## Computed minimum direct gap and ionisation energy across films with (010) faces

Calculations with HSEsol, carried out in VASP, give the minimum direct gap and ionisation energy of the 13 films with (010) faces listed below. The crystal structures had been relaxed beforehand with PBE.

| crystal | crystal structure | film | minimum direct gap (eV) | ionisation energy (eV) |
|---|---|---|---|---|
| Al3InSb2P2(010) | Cm | 6.3 Å | 0.94 | 5.7 |
| SiGeSn(010) | Cm | 6.3 Å, H-capped | 2.14 | 5.2 |
| SiGeO4(010) | Cmmm | 12.4 Å | 3.79 | 9.1 |
| YScAlInN4(010) | Cm | 8.8 Å | 2.24 | 4.8 |
| Li4SiGeS6(010) | Cm | 11.8 Å | 3.57 | 6.7 |
| YIn2N3(010) | Immm | 9.7 Å | 1.18 | 4.7 |
| SiO2(010) | Pna2_1 | 14.2 Å | 5.38 | 9.4 |
| TiO2(010) | Pbca | 9.3 Å | 4.06 | 9.0 |
| KYC4(010) | C2/m | 9.7 Å | 3.56 | 6.3 |
| HfTiO4(010) | P2_1/m | 5.5 Å | 5.30 | 8.5 |
| BiSb(010) | P2_1/m | 6.7 Å | 0.85 | 4.8 |
| Li2ScBiS4(010) | C2/m | 9.5 Å | 2.05 | 5.6 |
| ScAlGaN3(010) | Imm2 | 8.8 Å | 3.16 | 5.2 |

Of all the entries, SiO2(010) reaches the highest ionisation energy and YIn2N3(010) the lowest ionisation energy, at 9.4 eV and 4.7 eV respectively. On the whole, a higher ionisation energy goes with a larger minimum direct gap in this table.

An exception to the tendency is found in Al3InSb2P2(010) and YScAlInN4(010), where the ionisation energy is higher for Al3InSb2P2(010) (5.7 eV versus 4.8 eV) while the minimum direct gap of Al3InSb2P2(010) is smaller (0.94 eV versus 2.24 eV). A mean ionisation energy of 9.0 eV is found for the 4 crystals that contain oxygen, compared with 5.4 eV for the others.